### Point defects in crystals that contain yttrium: gap between filled and empty levels and maximum atomic spin moment

Here we collect 6 point defects in crystals that contain yttrium together with their gap between filled and empty levels and maximum atomic spin moment. Every value was calculated with r2SCAN+rVV10, using VASP 6.6.1. We did not relax the structures with the same method: that step had already been done with PBE.

| crystal | crystal structure | defect | gap between filled and empty levels (eV) | max. spin moment of an atom (μB) |
|---|---|---|---|---|
| Y2SiGeO7 | Cm | N-doped, cell of 33 atoms | 1.78 | 0.584 |
| CsCaYTe3 | Cmcm | Bi-doped, cell of 36 atoms | 0.49 | 0.348 |
| Y2Hf2O7 | Fd-3m | Bi-doped, cell of 44 atoms | 0.47 | 0.164 |
| YAl2InN4 | P-42m | Y vacancy, cell of 31 atoms | 0.43 | 0.483 |
| YScB2O6 | R-3 | Y vacancy, cell of 39 atoms | 0.00 | 0.303 |
| YScInN3 | Imm2 | Hg-doped, −1% biaxial strain in the (100) plane, cell of 30 atoms | 0.00 | 0.138 |

On the whole, the gap between filled and empty levels is larger where the maximum atomic spin moment is larger, although this is a tendency and not a strict rule. One exception: the Y vacancy in YAl2InN4 has a larger maximum atomic spin moment than Bi-doped CsCaYTe3 (0.483 μB against 0.348 μB), while its gap between filled and empty levels is smaller (0.43 eV against 0.49 eV).